Crystals that contain bromine: calculated formation energy and volume per atom

The formation energy and volume per atom shown below for 8 crystals that contain bromine were calculated with PBE+D3(BJ), with every run done in VASP.

| crystal | structure | formation energy (eV/atom) | volume per atom (Å³) |
|---|---|---|---|
| WBiBr | P-6m2 | 0.4313 | 22.7 |
| Cu2AsBr | P3m1 | -0.0007 | 20.2 |
| CuAuIBr | P3m1 | -0.1417 | 25.7 |
| AuBr | I4_1/amd | -0.1624 | 28.0 |
| CrBr2 | C2/m | -0.8448 | 26.1 |
| CsRbCd2Br6 | Fm-3m | -1.4300 | 33.7 |
| NbIBrO | C2 | -1.6324 | 24.6 |
| LaNdBr4 | C2/m | -2.0792 | 28.5 |

The formation energy ranges from -2.0792 eV/atom for LaNdBr4 to 0.4313 eV/atom for WBiBr. In this set, a larger volume per atom generally comes with a lower formation energy, although the relation is not strict.

The rule does not hold for every pair. Although AuBr has the larger volume per atom (28.0 Å³, compared with 24.6 Å³ for NbIBrO), its formation energy of -0.1624 eV/atom is higher than the -1.6324 eV/atom of NbIBrO. AuBr and LaNdBr4 have nearly the same volume per atom (28.0 Å³ and 28.5 Å³), but their formation energy differs clearly: -0.1624 eV/atom against -2.0792 eV/atom.